A table of maximum atomic spin moments for crystals of space group C2/m

For 12 crystals of space group C2/m, the table gives the maximum atomic spin moments. These are calculated values, obtained with r2SCAN in VASP 6.6.1. We took the structures as relaxed with PBE+U and did not relax them again. Unlike the other columns, the mean atomic mass is taken from the formula rather than calculated.

```
crystal      max. spin moment of an atom (μB)  mean atomic mass (u)
Na3Co2BiO6                                2.7                  41.0
Ba2CoP2O8                                 2.7                  40.3
V2Ni2Au2O11                               1.0                  46.4
Zr2MnCuF11                                4.6                  34.0
CsLi7Fe2O6                                3.5                  24.3
Hf2MnTl2F14                               4.6                  57.2
Na5Cr2F13                                 2.0                  23.3
Ba2Mn2CoF10                               4.6                  42.2
MnSnPbO5                                  2.8                  57.6
ScMn5Fe2O12                               4.5                  31.2
Li3V2CuO6                                 1.2                  23.5
Cr4Ir2O9F2                                2.7                  45.6
```

Sorting the crystals by mean atomic mass does not put them in any recognizable order of maximum atomic spin moment. The crystals Hf2MnTl2F14 and MnSnPbO5 have nearly the same mean atomic mass, 57.2 u and 57.6 u, but clearly different values of maximum atomic spin moment, 4.6 μB and 2.8 μB.